Here we have 13 films with (11-20) faces, and for each of them the density of states near the Fermi level, mean nearest-neighbour distance and work function as calculated with r2SCAN. The calculations were run in VASP 6.6.1.

```
crystal         crystal structure    film  DOS within 0.2 eV of the Fermi level (states/eV per atom)  mean nearest-neighbour distance (Å)  work function (eV)
ZrNbC2(11-20)                R-3m   4.8 Å                                                       0.48                                2.196               3.665
PdTeSe(11-20)                P3m1   5.9 Å                                                       0.30                                2.534               5.125
TiMoC2(11-20)                R-3m   9.1 Å                                                       0.39                                2.100               3.978
CuAg(11-20)                  R-3m   9.6 Å                                                       0.28                                2.605               4.121
LaHg2(11-20)               P6/mmm   7.5 Å                                                       1.06                                3.098               3.827
TiAl2Co(11-20)                R3m   8.5 Å                                                       0.75                                2.382               3.535
TaMoC2(11-20)               P-6m2   8.9 Å                                                       0.49                                2.119               4.082
WN(11-20)                 WC type   5.7 Å                                                       0.24                                2.106               4.561
In2TeSe(11-20)               R-3m   4.2 Å                                                       0.43                                2.794               4.895
SrAlSi(11-20)               P-6m2  10.6 Å                                                       0.40                                2.747               3.677
Si3C(11-20)                  P3m1   8.5 Å                                                       0.12                                1.977               4.880
NiS(11-20)                    R3m  18.8 Å                                                       0.39                                2.217               5.420
Y2C(11-20)                   R-3m   5.3 Å                                                       0.93                                2.312               2.978
```

There is an inverse tendency here: a larger work function usually comes with a lower density of states near the Fermi level. The tendency does not always hold. For NiS(11-20) the work function is 5.420 eV, for WN(11-20) it is 4.561 eV. The density of states near the Fermi level of NiS(11-20) is 0.39 states/eV per atom, which is higher than the 0.24 states/eV per atom of WN(11-20).